The table lists the density of states near the Fermi level, mean nearest-neighbour distance and work function of 11 films that contain selenium. All values were calculated with r2SCAN in VASP.

| crystal | crystal structure | film | DOS within 0.2 eV of the Fermi level (states/eV per atom) | mean nearest-neighbour distance (Å) | work function (eV) |
|---|---|---|---|---|---|
| InAgSe2(11-20) | R-3m | 9.9 Å | 0.14 | 2.6591 | 4.9 |
| In2TeSe(11-20) | R-3m | 8.5 Å | 0.17 | 2.8687 | 4.4 |
| Cd5Se4S(100) | Immm | 5.9 Å | 0.28 | 2.7501 | 5.0 |
| Ta4InTe4Se4(001) | F-43m | 16.5 Å | 0.42 | 2.6098 | 4.9 |
| PdTeSe(11-20) | P3m1 | 7.8 Å | 0.47 | 2.5780 | 4.7 |
| HfSe(11-20) | WC type | 8.7 Å | 0.50 | 2.6654 | 3.5 |
| Mo3Se2O4(111) | – | 8 Å, Se at the surface | 0.53 | 2.2100 | 5.1 |
| NiTeSe(11-20) | P3m1 | 7.5 Å | 0.57 | 2.3729 | 4.8 |
| Ni3Se4(001) | C2/m | 15.8 Å | 0.64 | 2.3472 | 5.4 |
| Pd4Se(001) | P-42_1c | 8.5 Å | 0.69 | 2.4583 | 4.7 |
| TiSe(11-20) | – | 8 Å, Se at the surface | 0.75 | 2.4981 | 3.8 |

The density of states near the Fermi level is highest for TiSe(11-20) (0.75 states/eV per atom) and lowest for InAgSe2(11-20) (0.14 states/eV per atom). Ordering the crystals by rising density of states near the Fermi level puts them roughly in order of falling mean nearest-neighbour distance. TiSe(11-20) and Mo3Se2O4(111) go against this. TiSe(11-20) has the higher density of states near the Fermi level (0.75 states/eV per atom against 0.53 states/eV per atom), yet its mean nearest-neighbour distance is larger (2.4981 Å against 2.2100 Å). Another exception is Cd5Se4S(100) compared with InAgSe2(11-20). Its density of states near the Fermi level is higher, 0.28 states/eV per atom against 0.14 states/eV per atom. Its mean nearest-neighbour distance, at 2.7501 Å, is nonetheless larger than that of InAgSe2(11-20), at 2.6591 Å. Crystals that contain indium (3 of them) average 0.24 states/eV per atom in density of states near the Fermi level, against 0.55 states/eV per atom for the remainder.